# Survey of crystals of space group Pnma that contain oxygen: band gap, density, refractive index and static permittivity

For 8 crystals of space group Pnma that contain oxygen, the band gap, density, refractive index and static permittivity were calculated with PBEsol, using VASP. The table collects the results.

```
crystal  band gap (eV)  density (g/cm³)  long-wavelength refractive index  static relative permittivity
HfO2              3.25            12.06                               2.4                          25.0
RbLiO             2.45             3.60                               1.8                          11.4
Li2HIO            4.34             2.81                               1.7                           4.9
AlHO2             5.92             3.41                               1.8                           9.0
NaSbO3            1.45             5.58                               2.1                          13.3
PbCO3             3.24             6.67                               2.0                          25.4
Mg2SiO4           4.71             3.22                               1.7                           7.1
ThO2              3.39            10.89                               2.3                          34.9
```

Of all entries, HfO2 shows the highest density and Li2HIO the lowest density. Crystals with a higher density mostly have a higher refractive index as well. Compare PbCO3 with NaSbO3: a higher density for PbCO3 (6.67 g/cm³ against 5.58 g/cm³) comes with a lower refractive index (2.0 against 2.1).